## Calculated densities of states near the Fermi level of crystals that contain gold

For 7 crystals that contain gold, the densities of states near the Fermi level were calculated with vdW-DF2 using SIESTA. The results are collected in the following table. The crystal structures used in these calculations had previously been relaxed with PBEsol. Unlike the other columns, the mean atomic mass is derived from the formula alone and was not calculated.

| crystal | structure | mean atomic mass (u) | DOS within 0.2 eV of the Fermi level (states/eV per atom) |
|---|---|---|---|
| CuAuSb | P4/nmm | 127 | 0.329 |
| HfAuGe | I4/mmm | 149 | 0.265 |
| YAu2Si2 | I4/mmm | 108 | 0.243 |
| FeCo2Ni4Au | Pmm2 | 76 | 0.950 |
| MnAuSb | P4/nmm | 125 | 0.490 |
| AgAuSb | P4/nmm | 142 | 0.331 |
| Cs2AgAuCl6 | Fm-3m | 78 | 0.238 |

No crystal in the table exceeds the density of states near the Fermi level of FeCo2Ni4Au, which is 0.950 states/eV per atom, and none falls below that of Cs2AgAuCl6, which is 0.238 states/eV per atom. The mean atomic mass and the density of states near the Fermi level do not appear to be related in any systematic way here.